What this table holds is the longitudinal speed of sound and transverse speed of sound of 13 crystals of space group P2_1/c that contain oxygen. None of it is measured: every value comes from MACE-MPA-0 calculations run in MACE.

```json
[
  {"crystal": "HfVO4", "longitudinal speed of sound (km/s)": 6.996, "transverse speed of sound (km/s)": 3.68},
  {"crystal": "TaRuO4", "longitudinal speed of sound (km/s)": 6.395, "transverse speed of sound (km/s)": 3.17},
  {"crystal": "HfNbO4", "longitudinal speed of sound (km/s)": 6.402, "transverse speed of sound (km/s)": 3.13},
  {"crystal": "BaZrAl2O6", "longitudinal speed of sound (km/s)": 6.681, "transverse speed of sound (km/s)": 3.75},
  {"crystal": "GeSnO4", "longitudinal speed of sound (km/s)": 7.253, "transverse speed of sound (km/s)": 3.96},
  {"crystal": "TiNbO4", "longitudinal speed of sound (km/s)": 7.657, "transverse speed of sound (km/s)": 3.84},
  {"crystal": "Cd2SiGeO6", "longitudinal speed of sound (km/s)": 6.983, "transverse speed of sound (km/s)": 3.87},
  {"crystal": "ScNbO4", "longitudinal speed of sound (km/s)": 8.037, "transverse speed of sound (km/s)": 4.32},
  {"crystal": "ZnAg2O2", "longitudinal speed of sound (km/s)": 3.590, "transverse speed of sound (km/s)": 1.27},
  {"crystal": "YScGa2O6", "longitudinal speed of sound (km/s)": 6.569, "transverse speed of sound (km/s)": 3.44},
  {"crystal": "HfTaO4", "longitudinal speed of sound (km/s)": 5.618, "transverse speed of sound (km/s)": 2.57},
  {"crystal": "BaPO3", "longitudinal speed of sound (km/s)": 3.839, "transverse speed of sound (km/s)": 2.00},
  {"crystal": "SrMgO4", "longitudinal speed of sound (km/s)": 6.196, "transverse speed of sound (km/s)": 3.07}
]
```

If you run down the column, ScNbO4 has the highest transverse speed of sound at 4.32 km/s, and ZnAg2O2 has the lowest at 1.27 km/s. There is a tendency here: where the longitudinal speed of sound is higher, the transverse speed of sound is usually higher too. An exception is HfVO4: its longitudinal speed of sound is higher than that of BaZrAl2O6 (6.996 km/s against 6.681 km/s), yet its transverse speed of sound is lower (3.68 km/s against 3.75 km/s). Take HfVO4 3.68 km/s, HfNbO4 3.13 km/s, HfTaO4 2.57 km/s: only one element changes, down its group, and the transverse speed of sound drops steadily along the way.